## Notes on carbon vacancies: maximum gap near the Fermi level and defect formation energy

Here are 16 carbon vacancies. For each one we give the maximum gap near the Fermi level and defect formation energy, calculated with PBEsol in VASP.

| crystal | crystal structure | defect | max. gap near the Fermi level (eV) | defect formation energy (eV) |
|---|---|---|---|---|
| C | C2/m | C vacancy (site 4 of 4), cell of 31 atoms | 1.35 | 6.6 |
| HfSiC2 | P3m1 | C vacancy (site 3 of 6), cell of 35 atoms | 0.69 | 1.6 |
| CdCO3 | R-3c | C vacancy, cell of 29 atoms | 1.53 | 6.5 |
| ScAlCO | P6_3mc | C vacancy, cell of 31 atoms | 0.82 | 2.5 |
| Si2C3 | R3m | C vacancy (site 3 of 6), cell of 39 atoms | 0.55 | 1.5 |
| Si5SnC6 | Cm | C vacancy (site 1 of 6), cell of 35 atoms | 0.91 | 1.5 |
| Si3PbC4 | Pmm2 | C vacancy (next to 2 Si), cell of 31 atoms | 1.06 | 0.8 |
| Si5PbC6 | Cm | C vacancy (site 2 of 6), cell of 23 atoms | 0.85 | 1.6 |
| Si2CSO | Cc | C vacancy, cell of 29 atoms | 1.91 | 1.6 |
| Si4GeC5 | P3m1 | C vacancy (site 1 of 5), cell of 39 atoms | 0.52 | 4.0 |
| TiSiC2 | R3m | C vacancy (next to 1 Si and 3 Ti), cell of 27 atoms | 0.47 | 1.3 |
| SiC | P3m1 | C vacancy (site 5 of 5), cell of 39 atoms | 0.75 | 3.9 |
| Si5GeC6 | P3m1 | C vacancy (site 4 of 6), cell of 47 atoms | 0.29 | 4.0 |
| ZrSiC2 | P3m1 | C vacancy (next to 1 Si and 3 Zr), cell of 31 atoms | 0.51 | 1.0 |
| TiSi4C5 | R3m | C vacancy (site 5 of 5), cell of 39 atoms | 0.68 | 3.4 |
| GeSiC2 | P-4m2 | C vacancy (next to 4 Ge), cell of 31 atoms | 0.96 | 2.2 |

The C vacancy in Si2CSO has the largest maximum gap near the Fermi level in the table, at 1.91 eV. The C vacancy in Si5GeC6 has the smallest maximum gap near the Fermi level, at 0.29 eV. Knowing the maximum gap near the Fermi level of a crystal in this table does not tell you much about its defect formation energy. The C vacancy in Si4GeC5 (0.52 eV) and the C vacancy in ZrSiC2 (0.51 eV) are nearly level in the maximum gap near the Fermi level. In the defect formation energy they are clearly apart, at 4.0 eV and 1.0 eV.

Each defect is neutral. Its energy is counted for atoms exchanged with the pure elements.